## Computed band gap, effective electron mass and effective hole mass for crystals of three elements

Using VASP at the optB88-vdW level, I obtained the band gap, effective electron mass and effective hole mass for 11 crystals of three elements, as tabulated below. Before these calculations, I relaxed the crystal structures with a different method, PBE. Note on the mass column: these values follow from the formulas and were not computed.

```
crystal          band gap (eV)  electron mass (mₑ)  mean atomic mass (u)  hole mass (mₑ)
Na2SO4 (Cmcm)              4.9                0.53                  20.3            3.61
MgSiO3 (C2/m)              4.6                0.43                  20.1            2.70
Na2WO4 (Cmcm)              4.5                0.66                  42.0            4.03
HfSiO4 (I4_1md)            3.2                0.51                  45.1            1.84
SiGeO4 (I4_1md)            2.8                0.33                  27.5            1.34
LiTaO3 (P4/mbm)            2.4                0.46                  47.2            1.82
SnSiO4 (I4_1md)            2.2                0.27                  35.1            1.48
ZrTi3O8 (P-4m2)            2.1                0.70                  30.2            2.12
Ga5AsP4 (Imm2)             1.1                0.07                  54.7            0.16
ZrSiC2 (P6_3mc)            0.9                0.50                  35.8            0.73
Al7Sb3As4 (R3m)            0.5                0.09                  61.0            0.25
```

I observe a tendency for the effective electron mass to increase along with the effective hole mass, with some exceptions. An exception: Na2SO4 has a larger effective hole mass than ZrTi3O8 (3.61 mₑ against 2.12 mₑ), yet its effective electron mass of 0.53 mₑ is smaller than the 0.70 mₑ of ZrTi3O8.

Averaged over the 8 crystals that contain oxygen, the effective electron mass is 0.49 mₑ. The remaining crystals average 0.22 mₑ. ZrTi3O8 shows the largest effective electron mass in the table, 0.70 mₑ, while Ga5AsP4 shows the smallest, 0.07 mₑ.